Calculated maximum atomic spin moment and maximum gap near the Fermi level of vanadium-doped crystals

Listed below are 10 vanadium-doped crystals together with their maximum atomic spin moment and maximum gap near the Fermi level. These quantities were computed at the PBE level, and GPAW was used for all calculations.

| crystal | crystal structure | defect | max. spin moment of an atom (μB) | max. gap near the Fermi level (eV) |
|---|---|---|---|---|
| CrGeTe3 | – | V-doped, sheet, cell of 30 atoms | 2.86 | 0.2 |
| Ti2Pt2SiGe | R3m | V-doped, −0.8% biaxial strain in the (0001) plane, cell of 24 atoms | 1.11 | 0.5 |
| Ti3MnO8 | P6_3mc | V-doped, cell of 24 atoms | 2.82 | 1.2 |
| Zr2TiSiO8 | I-4m2 | V-doped, cell of 36 atoms | 0.97 | 1.4 |
| BaTiO3 | Amm2 | V-doped, cell of 30 atoms | 0.83 | 1.4 |
| Si3Ge3N8 | Cc | V-doped, cell of 28 atoms | 0.89 | 1.5 |
| BaZrO3 | cubic perovskite | V-doped, cell of 40 atoms | 0.92 | 1.6 |
| ZrTiO4 | P2_1 | V-doped, cell of 24 atoms | 0.93 | 1.7 |
| Ba2ZrSnO6 | Fm-3m | V-doped, cell of 40 atoms | 0.97 | 1.9 |
| ZnWO4 | P2/c | V-doped, cell of 24 atoms | 0.09 | 2.4 |

The largest maximum gap near the Fermi level in the table is found for V-doped ZnWO4 (2.4 eV), and the smallest for V-doped CrGeTe3 (0.2 eV). In most cases, the maximum gap near the Fermi level is smaller where the maximum atomic spin moment is larger. A deviation is observed for V-doped Ba2ZrSnO6 compared with V-doped BaTiO3. Its maximum atomic spin moment is larger (0.97 μB against 0.83 μB), but its maximum gap near the Fermi level (1.9 eV) is larger than that of V-doped BaTiO3 (1.4 eV).